The table below lists the mean nearest-neighbour distance, formation energy and density of 13 crystals that contain nitrogen, as calculated with r2SCAN in VASP. The mean atomic mass given in the table is not a result of the calculations but follows directly from the formula. These calculations leave open whether each crystal can be prepared. Some of the structures considered are known only on paper.

```
crystal        structure  mean nearest-neighbour distance (Å)  formation energy (eV/atom)  mean atomic mass (u)  density (g/cm³)
GaBiN2              R-3m                                2.284                        0.48                    77              9.8
WN           zinc blende                                2.012                        0.16                    99             13.1
Ga2InN3               R3                                1.980                       -0.44                    49              6.4
AlGaIn2N4           Aem2                                1.964                       -0.61                    48              6.1
Zn3Al2N4            C2/c                                1.867                       -0.68                    34              4.1
ScGaInN3            I4mm                                2.123                       -0.71                    45              6.6
Sc2GaIn2N5          R-3m                                2.248                       -0.87                    46              6.6
NbN             wurtzite                                1.973                       -0.95                    53              6.8
YZn2InSi2N6           P1                                1.854                       -0.97                    40              5.4
Ta3NbN5               Cm                                2.107                       -1.29                    78             11.6
TaNb3N4               C2                                2.216                       -1.34                    64              9.9
Hf3CN2              P2/m                                2.261                       -1.78                    96             13.5
Sr3Si6N2O12          P-3                                1.757                       -2.94                    28              3.7
```

Of the crystals listed, GaBiN2 has the largest mean nearest-neighbour distance, at 2.284 Å, and Sr3Si6N2O12 the smallest mean nearest-neighbour distance, at 1.757 Å. A larger mean nearest-neighbour distance is, for the most part, accompanied by a higher density.

Sc2GaIn2N5 departs from this tendency. Its mean nearest-neighbour distance is larger than that of WN (2.248 Å against 2.012 Å), yet its density is lower (6.6 g/cm³ against 13.1 g/cm³). Another such case is that of GaBiN2 and Ta3NbN5. The mean nearest-neighbour distance of GaBiN2, 2.284 Å, is larger than that of Ta3NbN5, 2.107 Å, whereas the density of GaBiN2 (9.8 g/cm³) is lower than that of Ta3NbN5 (11.6 g/cm³). A similar mean nearest-neighbour distance does not guarantee a similar density: Sc2GaIn2N5 and Hf3CN2, at 2.248 Å and 2.261 Å, have a density of 6.6 g/cm³ and 13.5 g/cm³ respectively.